**Results for crystals of space group Pm-3m: shear modulus and bulk modulus**

For 17 crystals of space group Pm-3m, the shear modulus and bulk modulus come from calculations with PBEsol in Quantum ESPRESSO. The table collects them.

| crystal | shear modulus (GPa) | bulk modulus (GPa) |
|---|---|---|
| Mg8SiGe3 | 42.8 | 53.57 |
| BaSr3S4 | 31.7 | 51.25 |
| Cs4IBr3 | 5.2 | 11.34 |
| Li8SeO3 | 33.6 | 60.32 |
| AlFe3H | 70.4 | 201.00 |
| Sc3GaC | 91.5 | 108.19 |
| Sc3PbC | 83.5 | 105.50 |
| Zn3CuO4 | 62.6 | 189.85 |
| Pb4SeS3 | 31.4 | 57.92 |
| Cs4I3Br | 4.6 | 10.22 |
| Cr3AlN | 119.5 | 256.33 |
| Y4SeS3 | 43.7 | 99.66 |
| Pb4Te3S | 27.8 | 48.23 |
| Cs3NaF4 | 11.8 | 27.28 |
| Na4HI3 | 9.5 | 16.93 |
| Sr4SO3 | 49.3 | 74.36 |
| Y3PbS4 | 43.3 | 87.98 |

The highest bulk modulus belongs to Cr3AlN, at 256.33 GPa. The lowest belongs to Cs4I3Br, at 10.22 GPa. In general, a higher shear modulus goes with a higher bulk modulus.

Compare Sc3GaC with AlFe3H. The shear modulus is 91.5 GPa for Sc3GaC and 70.4 GPa for AlFe3H. The bulk modulus is 108.19 GPa for Sc3GaC and 201.00 GPa for AlFe3H, so it is lower for the crystal with the higher shear modulus. Sc3PbC and Zn3CuO4 form one more exception. The shear modulus is higher for Sc3PbC (83.5 GPa) than for Zn3CuO4 (62.6 GPa). The bulk modulus, however, is lower for Sc3PbC. It is 105.50 GPa, compared with 189.85 GPa for Zn3CuO4. Of the crystals in the table, 3 contain iodine. They average 12.83 GPa in bulk modulus. The remaining crystals average 101.53 GPa.